For this screening we calculated the surface energy, band gap and work function of 8 films with (010) faces using r2SCAN as implemented in GPAW, and the results are collected in the table.

<table>
<tr><th>crystal</th><th>crystal structure</th><th>film</th><th>surface energy (J/m²)</th><th>band gap (eV)</th><th>work function (eV)</th></tr>
<tr><td>HfTiN2(010)</td><td>Pmmn</td><td>6.6 Å</td><td>1.56</td><td>0.000</td><td>2.3</td></tr>
<tr><td>TiSi(010)</td><td>Cmmm</td><td>8.2 Å</td><td>1.19</td><td>0.000</td><td>3.5</td></tr>
<tr><td>HfTiSiGe(010)</td><td>P2_1/m</td><td>7.4 Å</td><td>1.74</td><td>0.000</td><td>3.8</td></tr>
<tr><td>Sn3Te2Se(010)</td><td>C2/m</td><td>6.6 Å</td><td>0.46</td><td>0.000</td><td>4.3</td></tr>
<tr><td>TiNiGe(010)</td><td>Pnma</td><td>7.4 Å</td><td>2.36</td><td>0.000</td><td>4.5</td></tr>
<tr><td>Ta2MoCN2(010)</td><td>Amm2</td><td>13.6 Å</td><td>3.55</td><td>0.000</td><td>4.5</td></tr>
<tr><td>RuSb2(010)</td><td>Pnnm</td><td>6.7 Å</td><td>1.12</td><td>0.000</td><td>4.9</td></tr>
<tr><td>Ag2PdO2(010)</td><td>Immm</td><td>6.8 Å</td><td>0.95</td><td>0.000</td><td>5.0</td></tr>
</table>

The work function does not follow the surface energy in any obvious way here. Among these crystals, Ta2MoCN2(010) has the highest surface energy, at 3.55 J/m², while Sn3Te2Se(010) has the lowest surface energy, at 0.46 J/m².